Distance to the site's neighbours and change in volume per atom for a set of lead-doped crystals

The table lists distance to the site's neighbours and change in volume per atom for 16 lead-doped crystals, calculated with PBEsol in the unnamed plane-wave code.

| crystal | crystal structure | defect | mean distance to neighbours (Å) | change in volume (%) |
|---|---|---|---|---|
| GdSb | rock salt | Pb-doped, cell of 32 atoms | 3.1123 | 0.22 |
| Sr2HfRuO6 | I4/m | Pb-doped, cell of 30 atoms | 2.8441 | 0.29 |
| Cu2Sb | P4/nmm | Pb-doped, cell of 24 atoms | 2.8084 | 0.70 |
| ZnAg2SnS4 | I-42m | Pb-doped, cell of 32 atoms | 2.5514 | 0.87 |
| TaAs | I4_1md | Pb-doped, cell of 36 atoms | 2.7369 | 1.39 |
| Y5Si3 | P6_3/mcm | Pb-doped, cell of 32 atoms | 3.2458 | 1.54 |
| CdGeP2 | I-42d | Pb-doped, cell of 40 atoms | 2.7769 | 1.77 |
| GaInAs2 | P3m1 | Pb-doped, cell of 36 atoms | 2.7666 | 2.30 |
| Ga2InAs3 | Cm | Pb-doped, +0.8% biaxial strain in the (10-10) plane, cell of 24 atoms | 2.7233 | 2.31 |
| TiAl6Mo | C2/m | Pb-doped, cell of 48 atoms | 2.9400 | 2.98 |
| AlCo | CsCl type | Pb-doped, cell of 32 atoms | 2.5345 | 3.00 |
| AlAgTe2 | I-42d | Pb-doped, cell of 32 atoms | 3.0701 | 3.27 |
| Al3Rh2Ru | P4/mmm | Pb-doped, cell of 24 atoms | 2.6657 | 3.30 |
| ZnO | zinc blende | Pb-doped, cell of 32 atoms | 2.3035 | 3.56 |
| GaCuTe2 | I-42d | Pb-doped, +2% biaxial strain in the (001) plane, cell of 32 atoms | 3.0343 | 3.68 |
| MgCu2GeTe4 | I-42m | Pb-doped, cell of 40 atoms | 3.0755 | 3.74 |

No clear relation between change in volume per atom and distance to the site's neighbours is seen in this table. The change in volume per atom ranges from 0.22 % for Pb-doped GdSb to 3.74 % for Pb-doped MgCu2GeTe4. Mean change in volume per atom: 3.56 % for the 3 crystals that contain tellurium, 1.86 % for the remaining ones.